**Effective hole mass, effective electron mass and minimum direct gap of crystals that contain tin**

I calculated the effective hole mass, effective electron mass and minimum direct gap of 9 crystals that contain tin with PBE, using GPAW, and collected the results in the following table. For the geometry, structures that had previously been relaxed with PBEsol were used. The mean atomic mass followed from the formula and was therefore not one of the calculated results.

```
crystal,structure,hole mass (mₑ),electron mass (mₑ),minimum direct gap (eV),mean atomic mass (u)
Cd3SnTeSe3,P3m1,0.447,0.12,0.712,102.56
MgScGaSnN4,Pm,0.715,0.23,1.302,39.22
HfSnO4,P-4m2,1.702,0.30,2.145,60.20
SnSiO4,Pmn2_1,1.602,0.30,1.818,35.13
Si2GeSnO8,Immm,1.357,0.31,2.507,31.29
HfGeSn2O8,Pm,2.428,0.33,2.213,51.38
Si4SnC5,P3m1,0.609,0.35,2.207,29.11
Mg4SiSnO8,P3m1,3.353,0.43,3.041,26.57
SnSiO4,P321,1.461,0.57,2.333,35.13
```

Crystals with a larger effective electron mass tended to have a larger minimum direct gap as well. This did not hold for Si4SnC5 and Si2GeSnO8. The effective electron mass of Si4SnC5 was larger, 0.35 mₑ against 0.31 mₑ, yet its minimum direct gap was smaller, 2.207 eV against 2.507 eV. Of all the crystals in the table, SnSiO4 (P321) had the largest effective electron mass (0.57 mₑ), and Cd3SnTeSe3 had the smallest effective electron mass (0.12 mₑ).